Here 7 crystals of space group Im-3 appear with their lattice parameter a and Poisson's ratio, each computed with SevenNet-0 using SevenNet.

```
crystal  a (Å)  Poisson's ratio
PdSb3     9.53             0.41
NiSb3     9.23             0.40
RhSb3     9.38             0.39
CoSb3     9.13             0.39
FeSb3     9.14             0.38
TiAl12    7.58             0.37
TaAl12    7.60             0.37
```

Crystals with a larger lattice parameter a mostly have a higher Poisson's ratio as well. Compare RhSb3 with NiSb3: RhSb3 has the larger lattice parameter a (9.38 Å versus 9.23 Å) but the lower Poisson's ratio (0.39 versus 0.40).